## Overview of point defects in crystals that contain tellurium with calculated change in volume per atom and distance to the site's neighbours

This table gives calculated values, not measured ones: the change in volume per atom and distance to the site's neighbours of 11 point defects in crystals that contain tellurium, obtained with PBEsol in VASP 6.6.1.

| crystal | crystal structure | defect | change in volume (%) | mean distance to neighbours (Å) |
|---|---|---|---|---|
| Zn3HgTe2S2 | P3m1 | 25% Cl | 3.7 | 2.524 |
| HgTe | wurtzite | As-doped, cell of 36 atoms | −1.5 | 2.575 |
| HgCdTe2 | P-4m2 | Ga-doped, cell of 32 atoms | 0.0 | 2.696 |
| ZnHg3Te4 | P-43m | 16.7% Al | −0.1 | 2.711 |
| Zn4Hg2TeSe5 | P3m1 | 25% Tl | 1.5 | 2.868 |
| AlAgTe2 | Pm | 25% Cd | 1.2 | 2.889 |
| AlCuTe2 | P3m1 | 5.56% Cl | 0.2 | 2.889 |
| GeTe | R3m | 25% Au, −1.6% biaxial strain in the (0001) plane | −3.0 | 2.923 |
| GeSn4Te4Se | R3m | 8.33% Sb | −1.4 | 3.030 |
| Sn2Sb2Te5 | Cm | Cl-doped, cell of 36 atoms | 0.1 | 3.112 |
| Bi4TeSe | P-3m1 | 25% Br | 1.0 | 3.397 |

In this table, the change in volume per atom and the distance to the site's neighbours show no clear relation. Averaged over the 5 crystals that contain mercury, the distance to the site's neighbours is 2.675 Å, compared with 3.040 Å for the rest. Of all entries, Bi4TeSe with 25% Br reaches the largest distance to the site's neighbours (3.397 Å), while Zn3HgTe2S2 with 25% Cl shows the smallest (2.524 Å).